Table of formation energy and Debye temperature for crystals that contain tantalum

The table lists the formation energy and Debye temperature of 10 crystals that contain tantalum, calculated with HSE06 in the unnamed plane-wave code.

```
crystal              formation energy (eV/atom)  elastic Debye temperature (K)
TaGe (rock salt)                          0.063                            321
Ta5Nb (R-3m)                              0.063                            260
TaV2 (cubic Laves)                       -0.169                            138
TaPd (R-3m)                              -0.172                            255
HfTaAl4 (F-43m)                          -0.368                            454
Ta3MoC4 (Pmmm)                           -0.512                            633
Ta2Al3Ni (P6_3/mmc)                      -0.546                            498
TaVB4 (Pmma)                             -0.734                            838
Ta3WN4 (P-6m2)                           -0.978                            592
TaNbIn2O8 (P2)                           -2.388                            465
```

Sorting by Debye temperature shows a tendency: a higher Debye temperature is usually paired with a lower formation energy. Compare Ta3MoC4 and TaNbIn2O8. The Debye temperature is 633 K for Ta3MoC4 and 465 K for TaNbIn2O8, and the formation energy is -0.512 eV/atom for Ta3MoC4 and -2.388 eV/atom for TaNbIn2O8. The crystal with the higher Debye temperature thus has the higher formation energy, against the tendency.

The comparison of TaGe with TaPd gives another exception. The values of Debye temperature are 321 K for TaGe and 255 K for TaPd, and those of formation energy are 0.063 eV/atom and -0.172 eV/atom. The Debye temperature of TaGe is thus higher, while its formation energy is higher. The Debye temperature is highest for TaVB4, at 838 K, and lowest for TaV2, at 138 K.